# Calculated surface energy and electron affinity of films that contain titanium

Each of the 11 films that contain titanium below appears with its surface energy and electron affinity, computed with r2SCAN in the unnamed code.

```
crystal           crystal structure    film  surface energy (J/m²)  electron affinity (eV)
TiZnO3(10-11)                   R-3   4.2 Å                    0.8                     3.2
Li2TiF6(001)               P4_2/mnm  18.1 Å                    0.3                     3.7
HfTiNi2Sn2(110)              Pmn2_1  11.5 Å                    2.2                     4.1
Sr2ZrTiO6(100)                 I4/m  11.2 Å                    1.2                     2.9
KLaTiO4(100)                 P4/nmm   7.6 Å                    0.9                     1.4
Sc2TiSiO7(010)                   Cm   4.3 Å                    1.5                     1.8
ThTi2O6(010)                   C2/m   7.6 Å                    1.0                     3.1
MgTiO3(11-20)                   R3c   5.1 Å                    1.4                     3.2
TiO2(100)                    P2_1/c   9.4 Å                    1.3                     5.2
TiAlBi2O6(11-20)                R-3   5.5 Å                    0.5                     3.5
Sr2TiSnO6(100)                 I4/m   8.5 Å                    1.3                     3.5
```

At 2.2 J/m², the surface energy of HfTiNi2Sn2(110) is the highest in the table, while Li2TiF6(001) has the lowest, 0.3 J/m². In this set of crystals, the surface energy does not follow the electron affinity in any clear way.